Band gaps in crystals of space group Cmcm, calculated values

For 10 crystals of space group Cmcm, the table gives the band gaps as calculated with mBJ using VASP 6.6.1. Before these calculations, the structures had been relaxed with PBEsol. The column of mean atomic mass is taken from the formula of each crystal.

| crystal | band gap (eV) | mean atomic mass (u) |
|---|---|---|
| KAgO2 | 2.3 | 45 |
| K2FeO4 | 2.5 | 28 |
| Ta3N5 | 2.1 | 77 |
| MgTeO4 | 3.9 | 36 |
| CuAgS | 0.6 | 68 |
| BiPO4 | 5.3 | 51 |
| RbAuO2 | 2.8 | 79 |
| Li2FeO4 | 1.4 | 19 |
| VSe | 1.0 | 65 |
| MgHf2O5 | 6.6 | 58 |

The largest band gap is found for MgHf2O5 and the smallest for CuAgS, with 6.6 eV and 0.6 eV. Across these crystals, the mean atomic mass gives no clear guide to the band gap. Crystals that contain oxygen, 7 in number, average 3.5 eV in band gap. The remaining ones average 1.2 eV.